Films with (001) faces and their calculated band gap and ionisation energy

The following table reports the band gap and ionisation energy of 10 films with (001) faces. All values were computed at the LDA level with VASP.

```
crystal,crystal structure,film,band gap (eV),ionisation energy (eV)
Ba2SrS3(001),–,"9 Å, Ba at the surface",1.7,3.76
Ba2SnO4(001),I4/mmm,13.2 Å,2.7,4.07
BaCO3(001),Pnma,17.8 Å,3.7,4.43
HfWO4(001),P2_1/c,5.1 Å,0.9,4.79
HfO2(001),rutile,4.8 Å,2.5,4.98
SrCa2S3(001),–,"9 Å, Ca at the surface",2.3,5.26
Si(001),diamond,"5.4 Å, H-capped",1.8,5.45
TiO2(001),P4_2/mnm,7.3 Å,1.5,5.97
MgTi2O5(001),Cmcm,9.9 Å,2.2,6.36
MgF2(001),rutile,6.0 Å,6.2,8.52
```

The ionisation energy and the band gap appear to be unrelated in this table. The mean ionisation energy is 4.09 eV for the 3 crystals that contain barium and 5.90 eV for the rest of the set. Among the crystals considered, MgF2(001) has the highest ionisation energy (8.52 eV) and Ba2SrS3(001) the lowest (3.76 eV).